### Defect formation energy and density of states near the Fermi level for a set of carbon vacancies

The table lists the defect formation energy and density of states near the Fermi level of 18 carbon vacancies. All values were calculated with PBEsol in VASP 6.6.1.

```
crystal     crystal structure                                                                 defect  defect formation energy (eV)  DOS within 0.4 eV of the Fermi level (states/eV per atom)
Si5Ge2C                  Pmm2                                            C vacancy, cell of 31 atoms                          0.66                                                      0.180
TaNbSi2C4                P3m1                    C vacancy (next to 3 Si and 1 Ta), cell of 31 atoms                          1.78                                                      0.435
HfTa2C3                  P2/m                              C vacancy (site 3 of 4), cell of 23 atoms                          1.08                                                      0.307
Si4GeC                   P3m1                                            C vacancy, cell of 23 atoms                         −1.16                                                      0.190
HfTaC2                 P4/mmm                    C vacancy (next to 2 Hf and 4 Ta), cell of 31 atoms                          0.77                                                      0.243
ZrHfC2                   R-3m                             C vacancy (next to 6 Zr), cell of 31 atoms                          1.32                                                      0.204
HfTaNbC3                 Imm2                              C vacancy (site 3 of 3), cell of 29 atoms                          0.66                                                      0.285
RuC2                     Pmmn                                            C vacancy, cell of 23 atoms                          3.08                                                      0.468
Hf4TaC5                  I4/m                    C vacancy (next to 4 Hf and 2 Ta), cell of 29 atoms                          1.08                                                      0.189
Ti4CN3                  P-3m1                                            C vacancy, cell of 31 atoms                          1.85                                                      0.345
Ti2CN                  P4/mmm                                            C vacancy, cell of 31 atoms                          0.76                                                      0.317
Ta3Nb3C2N4                 Cm                    C vacancy (next to 2 Nb and 4 Ta), cell of 35 atoms                          1.36                                                      0.345
ZrHf3C4                  Cmmm                    C vacancy (next to 4 Hf and 2 Zr), cell of 31 atoms                          1.28                                                      0.179
Ta4CN                   P-3m1                                            C vacancy, cell of 23 atoms                          3.05                                                      0.465
TaSiC2                   P3m1                    C vacancy (next to 3 Si and 1 Ta), cell of 35 atoms                          1.70                                                      0.413
MoSi3C4                  P3m1                              C vacancy (site 3 of 4), cell of 31 atoms                          0.88                                                      0.273
Nb4BP2C                 P-3m1                                            C vacancy, cell of 31 atoms                          2.01                                                      0.339
Ta2C                CdI2 type  C vacancy, −1.5% biaxial strain in the (0001) plane, cell of 26 atoms                          2.96                                                      0.397
```

At the two ends of the range of defect formation energy stood the C vacancy in RuC2 with 3.08 eV and the C vacancy in Si4GeC with −1.16 eV. Where the density of states near the Fermi level was higher, the defect formation energy was mostly higher too.

Not every pair followed it. The C vacancy in HfTaNbC3 had a higher density of states near the Fermi level than the C vacancy in ZrHf3C4 (0.285 states/eV per atom against 0.179 states/eV per atom), but a defect formation energy of 0.66 eV, which was lower than the 1.28 eV of the C vacancy in ZrHf3C4. Likewise, the C vacancy in Ti2CN had a higher density of states near the Fermi level than the C vacancy in ZrHfC2, 0.317 states/eV per atom compared with 0.204 states/eV per atom. Its defect formation energy, at 0.76 eV, was nevertheless lower than the 1.32 eV recorded for the C vacancy in ZrHfC2. The density of states near the Fermi level was about the same for the C vacancy in Si4GeC (0.190 states/eV per atom) and the C vacancy in Hf4TaC5 (0.189 states/eV per atom), while the defect formation energy was not: −1.16 eV for the C vacancy in Si4GeC, 1.08 eV for the C vacancy in Hf4TaC5.

Defect energies were computed for neutral defects, with atoms exchanged with the pure elements.